Using UPET and PET-OMAD-S, the linear thermal expansion coefficient at 300 K and Young's modulus were calculated for 18 crystals of space group P-43m. The results are tabulated below.

| crystal | linear thermal expansion at 300 K (×10⁻⁶/K) | Young's modulus (GPa) |
|---|---|---|
| K7NaSe4 | 33.80 | 20.04 |
| Zn3HgTe4 | 7.79 | 52.08 |
| Zn3HgSe4 | 6.48 | 63.79 |
| Ga3InSb4 | 6.22 | 64.07 |
| CaMg7Ge4 | 17.56 | 78.56 |
| Ga3InAs4 | 6.16 | 82.47 |
| Li4MgZn3As4 | 16.22 | 94.39 |
| Ga3InP4 | 4.91 | 99.35 |
| Ni4Si5Ge3 | 11.52 | 108.07 |
| Al3GaP4 | 3.29 | 110.19 |
| Li4Al4Si3Ge | 12.53 | 117.37 |
| NbV3Fe4Sb4 | 7.40 | 119.89 |
| Sc4NiPd3Sb4 | 10.29 | 126.70 |
| Ga4P3N | 4.84 | 139.84 |
| Lu3YNi4Sb4 | 11.97 | 140.30 |
| ZrTi3Ni4Sn4 | 9.30 | 175.87 |
| Hf4Ni4Ge3Sn | 8.03 | 188.55 |
| B4SbP3 | 3.49 | 258.76 |

The linear thermal expansion coefficients at 300 K range from 3.29 ×10⁻⁶/K for Al3GaP4 to 33.80 ×10⁻⁶/K for K7NaSe4. The Young's modulus and the linear thermal expansion coefficient at 300 K appear to be unrelated for the crystals considered here. Replacing one element by the next one down its group raises the linear thermal expansion coefficient at 300 K at each step: Ga3InP4 4.91 ×10⁻⁶/K, Ga3InAs4 6.16 ×10⁻⁶/K, Ga3InSb4 6.22 ×10⁻⁶/K.